The table below lists the bulk modulus, transverse speed of sound, shear modulus and density of 16 crystals of space group Fmmm, all calculated with PET-MAD-S 1.6 in UPET 0.3.1.

```
crystal	bulk modulus (GPa)	transverse speed of sound (km/s)	shear modulus (GPa)	density (g/cm³)
W3Mo2Si10	198	4.6	176.60	8.52
NbW2Mo2	186	2.7	94.25	13.29
VW2Si4Ge2	183	4.1	155.74	9.14
Nb2W3	183	2.4	81.86	14.63
WMo6	182	3.0	104.31	11.37
TaMo2	174	2.6	85.52	12.58
NbMo4	166	3.0	87.08	9.78
NbMo2	160	2.8	76.98	9.59
Ta2Mo	152	2.0	56.76	14.72
Ti8Si7Ge	132	3.3	51.16	4.61
AgSi4	92	2.5	25.97	4.09
CdSi4	76	2.2	19.46	3.96
Hf2Te2HF3	67	2.4	35.50	5.93
Hf2Te2H3F	59	2.1	26.81	5.96
Cs2Pt3S4	27	1.3	10.95	6.56
Cs2Pd2PtS4	25	1.4	10.38	5.44
```

Of all entries, W3Mo2Si10 shows the highest bulk modulus (198 GPa). At the other end stands Cs2Pd2PtS4, with 25 GPa. There is a general tendency for the shear modulus to increase along with the bulk modulus, with some departures from it. A case that does not fit is the comparison of Nb2W3 (bulk modulus 183 GPa, shear modulus 81.86 GPa) with NbMo4 (bulk modulus 166 GPa, shear modulus 87.08 GPa), where the higher bulk modulus is accompanied by a lower shear modulus. A second departure is seen for AgSi4 relative to Hf2Te2HF3: the bulk modulus of AgSi4 is higher, 92 GPa versus 67 GPa, whereas its shear modulus is lower, 25.97 GPa versus 35.50 GPa.